Listed below are effective hole mass, formation energy and mean nearest-neighbour distance of 10 crystals of three elements. All values were calculated with PBEsol using Quantum ESPRESSO.

```
crystal  structure  hole mass (mₑ)  formation energy (eV/atom)  mean nearest-neighbour distance (Å)
KLaTe2        R-3m           0.456                      -1.444                                3.282
LiAlTe2        R3m           0.462                      -0.557                                2.582
BaPS3       P2_1/c           1.289                      -1.232                                2.259
NaLi2F3       Immm           2.237                      -2.830                                2.020
LiVF3          R3c           4.335                      -2.604                                1.939
Ti3N2O3     Cmc2_1           1.391                      -2.423                                1.920
Si2P2O      Cmc2_1           0.689                      -0.812                                1.888
LiGaO2      Pna2_1           1.114                      -2.075                                1.879
SiGeO4      Pmn2_1           1.275                      -2.249                                1.814
Li2PdH4     I4/mmm           1.102                      -0.351                                1.798
```

Formation energy and effective hole mass tend to move in opposite directions in this table. Li2PdH4 and KLaTe2 go against this tendency. The formation energy of Li2PdH4 is -0.351 eV/atom and that of KLaTe2 is -1.444 eV/atom, but the effective hole mass of Li2PdH4, 1.102 mₑ, is larger than that of KLaTe2, 0.456 mₑ. The highest formation energy is that of Li2PdH4, at -0.351 eV/atom, and the lowest is that of NaLi2F3, at -2.830 eV/atom.